# Results for point defects in crystals that contain tin: change in volume per atom, substitution energy and distance to the site's neighbours

For 11 point defects in crystals that contain tin, the change in volume per atom, substitution energy and distance to the site's neighbours were calculated with SevenNet-0 using SevenNet, and the results are given below.

```json
[
  {"crystal": "SnO2", "crystal structure": "P4_2/mnm", "defect": "Al-doped, cell of 24 atoms", "change in volume (%)": -2.897, "substitution energy (eV)": -1.855, "mean distance to neighbours (Å)": 1.96},
  {"crystal": "Si2Ge3Sn", "crystal structure": "P3m1", "defect": "Al-doped, cell of 24 atoms", "change in volume (%)": -2.000, "substitution energy (eV)": -0.427, "mean distance to neighbours (Å)": 2.47},
  {"crystal": "Rh6Sn5B2", "crystal structure": "P-62m", "defect": "O-doped, cell of 26 atoms", "change in volume (%)": -0.397, "substitution energy (eV)": 2.765, "mean distance to neighbours (Å)": 2.26},
  {"crystal": "BaSnO3", "crystal structure": "cubic perovskite", "defect": "K-doped, cell of 35 atoms", "change in volume (%)": -0.395, "substitution energy (eV)": 3.826, "mean distance to neighbours (Å)": 3.01},
  {"crystal": "Ge5Sn3", "crystal structure": "R3", "defect": "Al-doped, cell of 32 atoms", "change in volume (%)": -0.361, "substitution energy (eV)": -0.027, "mean distance to neighbours (Å)": 2.61},
  {"crystal": "CoSn2", "crystal structure": "I4/mcm", "defect": "Fe-doped, cell of 24 atoms", "change in volume (%)": 0.013, "substitution energy (eV)": 0.220, "mean distance to neighbours (Å)": 2.75},
  {"crystal": "Zr2Sn2Se3S5", "crystal structure": "Cm", "defect": "P-doped, cell of 24 atoms", "change in volume (%)": 0.142, "substitution energy (eV)": 1.389, "mean distance to neighbours (Å)": 2.59},
  {"crystal": "Ge2Sn3", "crystal structure": "R-3m", "defect": "As-doped, cell of 30 atoms", "change in volume (%)": 0.583, "substitution energy (eV)": -0.010, "mean distance to neighbours (Å)": 2.68},
  {"crystal": "SnPb4Se5", "crystal structure": "R-3m", "defect": "Sb-doped, cell of 40 atoms", "change in volume (%)": 0.659, "substitution energy (eV)": 1.305, "mean distance to neighbours (Å)": 3.15},
  {"crystal": "Mg6AlSn", "crystal structure": "P-6m2", "defect": "In-doped, cell of 24 atoms", "change in volume (%)": 0.783, "substitution energy (eV)": 0.024, "mean distance to neighbours (Å)": 3.17},
  {"crystal": "Mg2SnPb3S6", "crystal structure": "P3m1", "defect": "Cl-doped, cell of 36 atoms", "change in volume (%)": 1.158, "substitution energy (eV)": -0.718, "mean distance to neighbours (Å)": 3.12}
]
```

The largest distance to the site's neighbours in the table belongs to In-doped Mg6AlSn (3.17 Å), the smallest to Al-doped SnO2 (1.96 Å). Crystals with a larger distance to the site's neighbours mostly have a larger change in volume per atom as well, though not without exception. Against this tendency, K-doped BaSnO3 combines a larger distance to the site's neighbours than P-doped Zr2Sn2Se3S5 (3.01 Å against 2.59 Å) with a change in volume per atom that is smaller (−0.395 % against 0.142 %). The energies listed are for neutral defects, where atoms are exchanged with the pure elements.